## A computational survey of band gap and ionisation energy in films that contain sulfur

The following table summarizes calculated band gap and ionisation energy for 9 films that contain sulfur. The calculations employed PBEsol as implemented in GPAW 26.7.0. The crystal structures entering these calculations had been optimized with PBE.

```
crystal           crystal structure                   film  band gap (eV)  ionisation energy (eV)
ZnSO4(100)                      I-4                  5.0 Å          4.320                     7.9
Zn4TeSe2S(11-20)               P3m1                  4.1 Å          2.971                     6.0
MgS(001)                  rock salt                  7.8 Å          2.708                     5.6
ZnS(10-10)                 wurtzite                 13.3 Å          2.081                     6.0
LaLuS3(100)                  P2_1/m                 20.6 Å          1.901                     5.6
Zn2SeS(010)                  Pmc2_1                 13.7 Å          1.607                     5.8
Zn3Te2S(010)                     Cm                 12.6 Å          1.373                     5.3
Cd2TeS(110)                       –  9 Å, S at the surface          0.897                     5.6
Pb3TeSeS(11-20)                P3m1                  6.6 Å          0.664                     4.7
```

A larger band gap is, for the most part, accompanied by a higher ionisation energy. A counterexample is given by MgS(001) and Zn2SeS(010). With a band gap of 2.708 eV, MgS(001) exceeds Zn2SeS(010) (1.607 eV) in this respect, but its ionisation energy, 5.6 eV, is lower than the 5.8 eV found for Zn2SeS(010). Of all entries, ZnSO4(100) shows the largest band gap, 4.320 eV, whereas the band gap of Pb3TeSeS(11-20), 0.664 eV, is the smallest. The 4 crystals that contain tellurium have a mean band gap of 1.476 eV, compared with 2.523 eV for the remaining entries.